**Maximum gap near the Fermi level and maximum atomic spin moment of point defects in crystals that contain phosphorus**

Using GPAW and PBE, we calculated the maximum gap near the Fermi level and maximum atomic spin moment of 8 point defects in crystals that contain phosphorus, and the table that follows lists them for each crystal. Before these calculations, all structures were relaxed with a different method, PBEsol.

| crystal | crystal structure | defect | max. gap near the Fermi level (eV) | max. spin moment of an atom (μB) |
|---|---|---|---|---|
| Li2FeP2S6 | P312 | 16.7% Te | 0.27 | 3.16 |
| Al4As3P | P-43m | Al-on-P antisite, cell of 64 atoms | 0.49 | 0.18 |
| AlGa7P8 | P3m1 | Al-on-P antisite (site 1 of 8), cell of 48 atoms | 0.51 | 0.00 |
| Al5As3P2 | Cm | As vacancy (site 1 of 3), cell of 29 atoms | 0.63 | 0.05 |
| Cs2Ni3P2I2 | Fmm2 | 16.7% Cu | 0.71 | 0.13 |
| Al6As5P | P3m1 | Al vacancy (site 6 of 6), cell of 47 atoms | 0.91 | 0.18 |
| Li3PO4 | P-43n | Hg-doped, cell of 32 atoms | 3.27 | 0.34 |
| PH4F | P6_3mc | H vacancy (next to 1 P), cell of 35 atoms | 3.85 | 0.36 |

As for the maximum atomic spin moment, the two ends of the range are marked by Li2FeP2S6 with 16.7% Te with 3.16 μB and by the Al-on-P antisite in AlGa7P8 with 0.00 μB. The maximum gap near the Fermi level and the maximum atomic spin moment do not appear to be related in any clear way for these crystals.